Crystals that contain phosphorus: formation energy and mean nearest-neighbour distance

All values in the table are calculated results: the formation energy and mean nearest-neighbour distance of 11 crystals that contain phosphorus, obtained with PBEsol in VASP.

```
crystal      structure  formation energy (eV/atom)  mean nearest-neighbour distance (Å)
Mo2P2O            R-3m                     -0.4541                                2.075
MgIn4P4O         P-43m                      0.0739                                2.337
Al3Ga3InP7          Cm                     -0.4391                                2.369
Cu3BiP            Pmm2                      0.1280                                2.376
AlGa3As2P2          Cm                     -0.3837                                2.382
Ga3In3As4P2         Cm                     -0.2352                                2.456
Hf2Ru2AsP          P-6                     -0.9772                                2.520
Zr2AlP          Pmn2_1                     -0.9581                                2.580
Mg2CdP2          P-4m2                     -0.3786                                2.598
AlIn3Sb3P         P3m1                     -0.0713                                2.667
Ba2Ag2SbP        P-6m2                     -0.7304                                2.929
```

Looking at the formation energy, the two ends are Cu3BiP (0.1280 eV/atom) and Hf2Ru2AsP (-0.9772 eV/atom). Knowing the formation energy of a crystal in this table does not tell us much about its mean nearest-neighbour distance. We split the table into the 4 crystals that contain indium and the others. The mean formation energy is -0.1679 eV/atom for the first group and -0.5363 eV/atom for the second.